## Overview of substitution energy, change in volume per atom and distance to the site's neighbours in point defects in crystals that contain tin

This page collects the substitution energy, change in volume per atom and distance to the site's neighbours of 10 point defects in crystals that contain tin, as calculated with SevenNet-0+D3(BJ) in SevenNet 0.13.0.

```json
[
  {"crystal": "SiSn", "crystal structure": "wurtzite", "defect": "P-doped, cell of 36 atoms", "substitution energy (eV)": -0.2, "change in volume (%)": 0.133, "mean distance to neighbours (Å)": 2.614},
  {"crystal": "Sn2SeS3", "crystal structure": "P3m1", "defect": "Ga-doped, cell of 36 atoms", "substitution energy (eV)": 0.3, "change in volume (%)": -1.057, "mean distance to neighbours (Å)": 2.498},
  {"crystal": "GeSn3O8", "crystal structure": "Pmmm", "defect": "F-doped, cell of 24 atoms", "substitution energy (eV)": 0.4, "change in volume (%)": 2.531, "mean distance to neighbours (Å)": 2.155},
  {"crystal": "TiSn2Se3S3", "crystal structure": "P3m1", "defect": "Sb-doped, cell of 36 atoms", "substitution energy (eV)": 0.7, "change in volume (%)": 0.017, "mean distance to neighbours (Å)": 2.649},
  {"crystal": "SnO2", "crystal structure": "Cmmm", "defect": "Ga-doped, −2.4% biaxial strain in the (110) plane, cell of 24 atoms", "substitution energy (eV)": 0.9, "change in volume (%)": -0.342, "mean distance to neighbours (Å)": 1.997},
  {"crystal": "SnS2", "crystal structure": "P6_3mc", "defect": "P-doped, cell of 24 atoms", "substitution energy (eV)": 1.3, "change in volume (%)": -1.747, "mean distance to neighbours (Å)": 2.593},
  {"crystal": "Cu2ZnSnSe4", "crystal structure": "I-42m", "defect": "As-doped, cell of 40 atoms", "substitution energy (eV)": 1.4, "change in volume (%)": 2.165, "mean distance to neighbours (Å)": 2.646},
  {"crystal": "ZrSnS4", "crystal structure": "P2/m", "defect": "P-doped, cell of 24 atoms", "substitution energy (eV)": 1.7, "change in volume (%)": -1.201, "mean distance to neighbours (Å)": 2.486},
  {"crystal": "ZnSnP2", "crystal structure": "I-42d", "defect": "Cu-doped, cell of 32 atoms", "substitution energy (eV)": 2.1, "change in volume (%)": -2.179, "mean distance to neighbours (Å)": 2.275},
  {"crystal": "HfSn3O8", "crystal structure": "C2/m", "defect": "S-doped, cell of 24 atoms", "substitution energy (eV)": 4.0, "change in volume (%)": 3.583, "mean distance to neighbours (Å)": 2.367}
]
```

In this set, Ga-doped SnO2 has the smallest distance to the site's neighbours, at 1.997 Å, and Sb-doped TiSn2Se3S3 the largest distance to the site's neighbours, at 2.649 Å. Set against each other, the distance to the site's neighbours and the substitution energy of these crystals show no clear connection. The mean distance to the site's neighbours is 2.173 Å for the 3 crystals that contain oxygen and 2.537 Å for all the others.

The defects carry no charge, and atoms are exchanged with the pure elements when computing their energies.